# Films that contain aluminium: computed minimum direct gap, electron affinity and mean nearest-neighbour distance

We calculate the minimum direct gap, electron affinity and mean nearest-neighbour distance of 15 films that contain aluminium with PBEsol, using VASP 6.6.1, and collect the results in the table below.

| crystal | crystal structure | film | minimum direct gap (eV) | electron affinity (eV) | mean nearest-neighbour distance (Å) |
|---|---|---|---|---|---|
| AlAs(110) | zinc blende | 6.1 Å | 0.52 | 5.16 | 2.447 |
| Al2Ga2InP5(11-20) | R3m | 5.9 Å | 0.53 | 5.06 | 2.357 |
| AlGa2In2As5(11-20) | R3m | 6.2 Å | 0.54 | 4.78 | 2.500 |
| Al5AsP4(100) | I-4 | 13.1 Å | 0.87 | 4.75 | 2.352 |
| Al2GaP3(010) | Imm2 | 11.6 Å | 1.68 | 4.39 | 2.345 |
| Al2Ga3Sb4P(100) | Imm2 | 4.2 Å | 0.53 | 4.31 | 2.528 |
| AlGa3O6(100) | – | 12 Å, Al at the surface | 2.55 | 4.23 | 1.856 |
| Al2GaSb3(11-20) | P3m1 | 8.7 Å | 1.05 | 4.17 | 2.652 |
| AlGa2SbAs2(100) | I-4m2 | 8.2 Å | 0.79 | 4.11 | 2.478 |
| Al2Ga2P3Cl3(100) | C2 | 5.1 Å | 1.42 | 4.06 | 2.351 |
| GaAlP2(11-20) | P3m1 | 7.7 Å | 1.79 | 4.00 | 2.321 |
| AlInP2(010) | Pmc2_1 | 20.8 Å | 1.63 | 3.99 | 2.410 |
| GaAlN2(100) | Pca2_1 | 5.4 Å | 2.43 | 3.50 | 1.811 |
| LaAlO3(11-20) | R-3c | 8.0 Å | 3.85 | 2.45 | 1.959 |
| ScAlN2(001) | I4_1/amd | 6.3 Å | 1.43 | 2.41 | 2.048 |

The largest value of the mean nearest-neighbour distance belongs to Al2GaSb3(11-20) (2.652 Å) and the smallest to GaAlN2(100) (1.811 Å). In most cases a larger mean nearest-neighbour distance comes with a smaller minimum direct gap. A case that does not fit is the comparison of Al2GaSb3(11-20) (mean nearest-neighbour distance 2.652 Å, minimum direct gap 1.05 eV) with Al2Ga2InP5(11-20) (mean nearest-neighbour distance 2.357 Å, minimum direct gap 0.53 eV), where the larger mean nearest-neighbour distance is accompanied by a larger minimum direct gap.